## Sheets that contain tellurium: band gap, electron affinity and ionisation energy

Listed here are 10 sheets that contain tellurium together with their band gap, electron affinity and ionisation energy. The values were computed with r2SCAN+D3(BJ) in VASP. Before these calculations, the structures were relaxed with PBE+D3(BJ), which is not the method used here.

```json
[
  {"crystal": "As2Te3", "form": "single layer", "band gap (eV)": 0.8, "electron affinity (eV)": 4.074, "ionisation energy (eV)": 4.87},
  {"crystal": "Bi2Te2Se", "form": "3 layers", "band gap (eV)": 0.5, "electron affinity (eV)": 4.559, "ionisation energy (eV)": 5.10},
  {"crystal": "InTe", "form": "2 layers", "band gap (eV)": 1.3, "electron affinity (eV)": 3.965, "ionisation energy (eV)": 5.26},
  {"crystal": "Sb4Te4SeS", "form": "single layer", "band gap (eV)": 0.9, "electron affinity (eV)": 4.108, "ionisation energy (eV)": 5.02},
  {"crystal": "Bi2Te3", "form": "turned 180°, Te over Te", "band gap (eV)": 1.1, "electron affinity (eV)": 4.221, "ionisation energy (eV)": 5.32},
  {"crystal": "BiSbTeSe2", "form": "single layer", "band gap (eV)": 1.2, "electron affinity (eV)": 4.616, "ionisation energy (eV)": 5.80},
  {"crystal": "In2TeSe", "form": "2 layers", "band gap (eV)": 1.2, "electron affinity (eV)": 4.534, "ionisation energy (eV)": 5.71},
  {"crystal": "GaGeTe", "form": "2 layers", "band gap (eV)": 0.8, "electron affinity (eV)": 4.047, "ionisation energy (eV)": 4.85},
  {"crystal": "Bi2TeSe2", "form": "2 layers", "band gap (eV)": 1.0, "electron affinity (eV)": 4.708, "ionisation energy (eV)": 5.70},
  {"crystal": "Sb2Te2S", "form": "single layer", "band gap (eV)": 1.1, "electron affinity (eV)": 4.185, "ionisation energy (eV)": 5.24}
]
```

In general, the ionisation energy is higher where the band gap is larger. One departure from this concerns InTe and Bi2TeSe2. Although the band gap of InTe is larger, at 1.3 eV against 1.0 eV, its ionisation energy is lower, at 5.26 eV against 5.70 eV. Among these crystals the band gap is largest for InTe (1.3 eV) and smallest for Bi2Te2Se (0.5 eV).